## A survey of band gaps in crystals of three elements

For 13 crystals of three elements, the band gaps were calculated with AM05, using ABINIT. The results are collected in the table that follows. The atomic positions and cell shapes come from a prior relaxation at the PBEsol level. The column for mean atomic mass stands apart from the others, since it is obtained from the formula alone.

```
crystal	band gap (eV)	mean atomic mass (u)
MgBe2N2 (P-3m1)	4.00	14.07
LiNbO2 (P6_3/mmc)	1.66	32.96
Al2GaP3 (P3m1)	1.49	36.10
Li2GaPd (F-43m)	0.00	47.51
AlNiCu2 (F-43m)	0.00	53.19
AlIn3N4 (P3m1)	0.30	53.43
Zn2SeS (P3m1)	1.50	60.45
Li2PdSb (F-43m)	0.00	60.52
SrHfO3 (Imma)	4.01	62.82
AlInAs2 (R3m)	0.54	72.91
ZrTaC2 (R-3m)	0.00	74.05
Cs2ZrI6 (Fm-3m)	1.69	124.27
Cs4Au6S5 (P31m)	2.33	124.92
```

The band gap does not appear to follow the mean atomic mass in any recognisable way here.